Table of mean nearest-neighbour distance and work function for films that contain carbon

Calculated mean nearest-neighbour distance and work function of 7 films that contain carbon. Method r2SCAN+D3(BJ), program unnamed.

| crystal | crystal structure | film | mean nearest-neighbour distance (Å) | work function (eV) |
|---|---|---|---|---|
| CdCN2(10-10) | R-3m | 4.1 Å | 1.471 | 5.37 |
| SiC(100) | C2/m | 5.0 Å | 1.684 | 4.49 |
| TaC(110) | rock salt | 7.8 Å | 2.140 | 3.92 |
| TiV2C2(11-20) | R-3m | 10.3 Å | 1.980 | 3.49 |
| Mg3RuC4(100) | Immm | 6.8 Å | 1.787 | 3.46 |
| TaNbC2(110) | P4/mmm | 8.9 Å | 2.132 | 3.45 |
| HfTaNbC3(010) | Imm2 | 4.5 Å | 2.165 | 3.10 |

- CdCN2(10-10) has the largest work function (5.37 eV), and HfTaNbC3(010) has the smallest work function (3.10 eV).
- Mean nearest-neighbour distance tends to fall as work function rises in this table.
- TaC(110) and Mg3RuC4(100) go against this. TaC(110) has the larger work function (3.92 eV against 3.46 eV) but a larger mean nearest-neighbour distance (2.140 Å against 1.787 Å).
- Crystals that contain tantalum (3 of them) average 3.49 eV in work function, against 4.20 eV for the others.